For 11 films with (111) faces we collect here the mean nearest-neighbour distance, surface energy and work function, obtained from calculations with PBE in the unnamed code.

```
crystal       crystal structure    film  mean nearest-neighbour distance (Å)  surface energy (J/m²)  work function (eV)
Co(111)                     fcc   8.1 Å                                 2.43                   2.07               4.985
Ni3Pt(111)           Cu3Au type  10.6 Å                                 2.55                   1.77               5.160
VPt3(111)            Cu3Au type  11.3 Å                                 2.67                   1.69               5.212
MnPt3(111)           Cu3Au type   6.8 Å                                 2.75                   1.67               5.231
CoSi2(111)             fluorite  12.4 Å                                 2.30                   1.45               5.004
Cu3Pt(111)           Cu3Au type   6.5 Å                                 2.60                   1.41               5.102
LiAl3(111)           Cu3Au type  20.9 Å                                 2.83                   0.81               3.947
Ag(111)                     fcc  12.0 Å                                 2.92                   0.74               4.428
La3In(111)           Cu3Au type  11.7 Å                                 3.43                   0.74               3.046
InAg3(111)           Cu3Au type  14.7 Å                                 2.97                   0.58               4.368
Tl2WCl6(111)              Fm-3m   5.8 Å                                 2.57                   0.03               4.477
```

The work function is largest for MnPt3(111) (5.231 eV) and smallest for La3In(111) (3.046 eV). The surface energy and the work function broadly go together: where the surface energy is higher, the work function is usually larger as well. The tendency breaks down for Co(111) and MnPt3(111): Co(111) has the higher surface energy of the two (2.07 J/m² against 1.67 J/m²), yet its work function (4.985 eV) is smaller than that of MnPt3(111) (5.231 eV). If we separate out the 4 crystals that contain platinum, their mean work function comes to 5.176 eV, while the rest average 4.322 eV.